### Table of maximum gap near the Fermi level, change in volume per atom and distance to the site's neighbours for tin-doped crystals that contain phosphorus

The table lists 9 tin-doped crystals that contain phosphorus together with their maximum gap near the Fermi level, change in volume per atom and distance to the site's neighbours, calculated with r2SCAN+rVV10 in the unnamed code.

```
crystal     crystal structure                      defect  max. gap near the Fermi level (eV)  change in volume (%)  mean distance to neighbours (Å)
Ga6P5N                     Cm  Sn-doped, cell of 36 atoms                                 0.2                  1.50                           2.2571
CaP                     P-62m  Sn-doped, cell of 36 atoms                                 0.2                  2.22                           2.5032
Cu3PSe4                Pmn2_1  Sn-doped, cell of 32 atoms                                 0.2                  2.40                           2.5380
Ga3In4AsP6                 Cm  Sn-doped, cell of 28 atoms                                 0.7                  2.54                           2.6699
Ga2InP3                 I-4m2  Sn-doped, cell of 30 atoms                                 1.6                  0.82                           2.5291
AlInP2                  P-4m2  Sn-doped, cell of 32 atoms                                 1.6                  0.12                           2.5578
BaCd2P2                 P-3m1  Sn-doped, cell of 30 atoms                                 0.6                  2.17                           2.8194
Li4Zn4AsP3              P-43m  Sn-doped, cell of 48 atoms                                 1.0                  1.39                           2.5970
ZrP2S6                 P4_2/m  Sn-doped, cell of 36 atoms                                 1.8                  3.13                           2.4125
```

A mean maximum gap near the Fermi level of 1.3 eV is found for the 3 crystals that contain indium, and one of 0.7 eV for the rest. The maximum gap near the Fermi level gives no reliable indication of the change in volume per atom in this set.